# Table of formation energy, density and mean nearest-neighbour distance for crystals with the zinc-blende structure that contain germanium

For 10 crystals with the zinc-blende structure that contain germanium, the table gives the formation energy, density and mean nearest-neighbour distance as calculated with PBEsol using GPAW. Unlike the other columns, the mean atomic mass follows directly from the formula.

| crystal | mean atomic mass (u) | formation energy (eV/atom) | density (g/cm³) | mean nearest-neighbour distance (Å) |
|---|---|---|---|---|
| PtGe | 134 | −0.1201 | 10.39 | 2.404 |
| TaGe | 127 | 1.1065 | 8.68 | 2.507 |
| GeTe | 100 | 0.2480 | 4.58 | 2.867 |
| InGe | 94 | 0.2940 | 5.48 | 2.642 |
| RhGe | 88 | 0.0299 | 7.27 | 2.353 |
| RuGe | 87 | 0.6002 | 7.26 | 2.346 |
| CoGe | 66 | 0.5351 | 6.22 | 2.252 |
| NiGe | 66 | 0.3115 | 6.04 | 2.271 |
| SiGe | 50 | 0.0260 | 3.90 | 2.406 |
| GeC | 42 | 0.3751 | 5.86 | 1.983 |

As a rule, the mean nearest-neighbour distance is larger where the mean atomic mass is higher, with some exceptions. One exception is PtGe. It has a higher mean atomic mass than InGe, 134 u against 94 u, but a smaller mean nearest-neighbour distance, 2.404 Å against 2.642 Å. RuGe and SiGe form a further exception: RuGe has the higher mean atomic mass (87 u against 50 u), yet its mean nearest-neighbour distance is smaller than that of SiGe (2.346 Å against 2.406 Å). At 2.867 Å, the mean nearest-neighbour distance of GeTe is the largest in the table. That of GeC, at 1.983 Å, is the smallest.